Point defects in crystals that contain germanium: calculated gap between filled and empty levels and defect formation energy

For 13 point defects in crystals that contain germanium, we calculated the gap between filled and empty levels and defect formation energy with r2SCAN, using GPAW 26.7.0. The results are collected in the table below.

| crystal | crystal structure | defect | gap between filled and empty levels (eV) | defect formation energy (eV) |
|---|---|---|---|---|
| Ge2TeSe | Cm | Se-on-Te antisite (site 1 of 3), cell of 36 atoms | 0.424 | -0.30 |
| TiHg4GeSe8 | C2 | Hg vacancy (site 2 of 3), cell of 27 atoms | 0.961 | 1.69 |
| SiGeO4 | I-4 | Si vacancy, cell of 29 atoms | 4.049 | 12.62 |
| Si4Ge3 | Cm | Ge-on-Si antisite (site 4 of 8), cell of 28 atoms | 0.731 | -0.02 |
| Si2GeSnO8 | Pm | Si vacancy (site 2 of 2), cell of 47 atoms | 0.308 | 14.21 |
| Si3Ge5 | P3m1 | Ge vacancy (site 5 of 5), cell of 31 atoms | 0.000 | 3.44 |
| Ge7Sn | P3m1 | Ge vacancy (site 1 of 7), cell of 31 atoms | 0.000 | 2.56 |
| SiGe3O8 | C2/m | H interstitial, cell of 37 atoms | 0.000 | 2.87 |
| Si6GeC5 | P31m | Si-on-C antisite (site 2 of 2), cell of 36 atoms | 1.578 | 2.30 |
| Mg4SiGeO8 | P3m1 | Mg vacancy (site 1 of 2), cell of 27 atoms | 0.000 | 9.19 |
| SiGe | zinc blende | Si vacancy, cell of 53 atoms | 0.000 | 2.60 |
| Zn4Si3GeN8 | P1 | Zn vacancy (site 1 of 4), cell of 31 atoms | 0.042 | 5.26 |
| Si8Ge7C | C2 | Si vacancy (site 4 of 4), cell of 31 atoms | 0.000 | 2.61 |

For these crystals, knowing the defect formation energy says little about the gap between filled and empty levels. All defects considered here are neutral. Their energies refer to atoms exchanged with the pure elements.